Below we give the density and volume per atom for 9 crystals of space group P-4m2, as calculated with r2SCAN in the unnamed code. Unlike the other columns, the mean atomic mass is not a calculated result. It follows from the formula alone.

| crystal | density (g/cm³) | volume per atom (Å³) | mean atomic mass (u) |
|---|---|---|---|
| CdP2C | 4.745 | 16.31 | 47 |
| Ga4AsP3 | 4.448 | 20.85 | 56 |
| B2BiP | 6.970 | 15.58 | 65 |
| B2BiAs | 7.507 | 16.90 | 76 |
| Ga3InAs4 | 5.369 | 24.11 | 78 |
| Ga4SbAs3 | 5.364 | 24.20 | 78 |
| B2BiSb | 7.580 | 19.30 | 88 |
| In4SbAs3 | 5.549 | 30.14 | 101 |
| NaTlTe2 | 5.026 | 39.86 | 121 |

A higher mean atomic mass mostly goes with a larger volume per atom in this set. The trend does not hold for B2BiAs and Ga4AsP3. Although the mean atomic mass of B2BiAs is higher (76 u against 56 u), its volume per atom is smaller (16.90 Å³ against 20.85 Å³). With 39.86 Å³, NaTlTe2 reaches the largest volume per atom of the set. B2BiP marks the other end with 15.58 Å³.